For 11 crystals of two elements, the volume per atom and elastic constant C12 were calculated with PBE using SIESTA, and the results are collected below.

| crystal | volume per atom (Å³) | C12 (GPa) |
|---|---|---|
| AlN (rock salt) | 8.48 | 160 |
| CuO (P4_2/mmc) | 11.26 | 75 |
| Co2P (antifluorite) | 11.49 | 131 |
| Fe3Pt (Cu3Au type) | 13.03 | 204 |
| TaC (zinc blende) | 14.07 | 184 |
| Al2Mo (I4/mmm) | 15.51 | 197 |
| Na2O (Pn-3m) | 21.53 | 31 |
| LuAu (CsCl type) | 21.90 | 81 |
| RbF (rock salt) | 23.40 | 15 |
| PbS (rock salt) | 27.55 | 15 |
| GeTe (rock salt) | 27.87 | 3 |

Of all entries, Fe3Pt has the highest elastic constant C12, at 204 GPa, and GeTe the lowest elastic constant C12, at 3 GPa. The volume per atom is usually smaller where the elastic constant C12 is higher. The trend does not hold for Al2Mo and CuO, among others: Al2Mo has the higher elastic constant C12 of the two (197 GPa against 75 GPa) but a larger volume per atom (15.51 Å³ against 11.26 Å³).